The table lists the Young's modulus and maximum zone-centre phonon frequency without LO shift of 12 crystals that contain selenium, calculated with MACE-MPA-0+D3(BJ) in MACE 0.3.16.

| crystal | structure | Young's modulus (GPa) | max. phonon at Γ, no LO shift (cm⁻¹) |
|---|---|---|---|
| In6Te2Se3S | Cm | 31.9 | 262.8 |
| HfPtSe3S | Pm | 57.2 | 338.1 |
| InSb3Te4Se2 | Cm | 36.4 | 180.7 |
| Ga3TeSe2 | Cm | 49.6 | 277.4 |
| Al6Se5S | Cm | 55.0 | 435.1 |
| HfPt2Se6 | C2/m | 48.5 | 218.0 |
| Hg5Te3Se2 | Cm | 32.6 | 154.1 |
| ZrSe2 | CdI2 type | 55.7 | 227.6 |
| W3Se2S4 | Cm | 101.5 | 412.4 |
| ZrHf2Se4S2 | Cm | 62.6 | 298.9 |
| Sb4Te3Se3 | P-1 | 37.0 | 185.4 |
| GeSnBi4Se8 | Cm | 40.4 | 196.8 |

The highest maximum zone-centre phonon frequency without LO shift in the table belongs to Al6Se5S, at 435.1 cm⁻¹. The lowest maximum zone-centre phonon frequency without LO shift belongs to Hg5Te3Se2, at 154.1 cm⁻¹. The Young's modulus is mostly higher where the maximum zone-centre phonon frequency without LO shift is higher, though not in every case. In6Te2Se3S and Sb4Te3Se3 run against this tendency: In6Te2Se3S has the higher maximum zone-centre phonon frequency without LO shift (262.8 cm⁻¹ against 185.4 cm⁻¹), yet its Young's modulus is lower (31.9 GPa against 37.0 GPa). For the 5 crystals that contain sulfur, the mean maximum zone-centre phonon frequency without LO shift is 349.5 cm⁻¹. For the remaining crystals it is 205.7 cm⁻¹.